### Table of computed volume per atom, formation energy and maximum zone-centre phonon frequency without LO shift for crystals of space group R3m

We report the volume per atom, formation energy and maximum zone-centre phonon frequency without LO shift of 7 crystals of space group R3m. Every value results from a calculation with SevenNet-l3i5+D3(BJ) in SevenNet 0.13.0. The results do not establish that every crystal here can be made, and some are known only from calculations.

```
crystal   volume per atom (Å³)  formation energy (eV/atom)  max. phonon at Γ, no LO shift (cm⁻¹)
MgHg4O5                  16.76                      -0.650                                 535.8
WSeS                     18.17                      -0.767                                 402.4
LiYI2F2                  24.24                      -2.518                                 522.6
BaPbSO                   24.46                      -1.600                                 292.7
YAgI2F2                  25.58                      -2.109                                 529.0
GaInSe2                  26.91                      -0.495                                 258.4
MgHgTeSe                 31.03                      -0.520                                 262.1
```

The maximum zone-centre phonon frequency without LO shift and the volume per atom run in opposite directions: where the maximum zone-centre phonon frequency without LO shift is higher, the volume per atom is usually smaller. One exception is YAgI2F2: its maximum zone-centre phonon frequency without LO shift is higher than that of WSeS (529.0 cm⁻¹ against 402.4 cm⁻¹), yet its volume per atom is larger (25.58 Å³ against 18.17 Å³). Although the maximum zone-centre phonon frequency without LO shift of MgHg4O5 (535.8 cm⁻¹) is close to that of YAgI2F2 (529.0 cm⁻¹), their volume per atom differs clearly, at 16.76 Å³ and 25.58 Å³.